For 7 crystals of space group P3m1, the effective hole mass and effective electron mass given in the table were obtained from PBE+D3 calculations performed with CP2K 2026.2. Prior to these calculations, all structures were relaxed with PBE. The column of mean atomic masses is derived from the formulas and is not a result of the calculations.

| crystal | hole mass (mₑ) | mean atomic mass (u) | electron mass (mₑ) |
|---|---|---|---|
| MgZnHgTe3 | 0.096 | 112.18 | 0.04 |
| AlGa3In2N6 | 0.398 | 45.82 | 0.10 |
| ZnHgSnTe3 | 0.234 | 127.91 | 0.12 |
| InAlN2 | 0.503 | 42.45 | 0.12 |
| ZnHgPbTe3 | 0.236 | 142.66 | 0.12 |
| Si5SnC6 | 0.618 | 27.60 | 0.42 |
| SiSnC2 | 0.556 | 42.70 | 0.44 |

- Among the crystals in the table, Si5SnC6 has the largest effective hole mass (0.618 mₑ), whereas MgZnHgTe3 has the smallest (0.096 mₑ).
- In general, a higher mean atomic mass goes along with a smaller effective hole mass in this set.
- Not all pairs follow the trend. For ZnHgPbTe3, the mean atomic mass is higher than for MgZnHgTe3 (142.66 u against 112.18 u), while the effective hole mass of ZnHgPbTe3 (0.236 mₑ) is larger than that of MgZnHgTe3 (0.096 mₑ).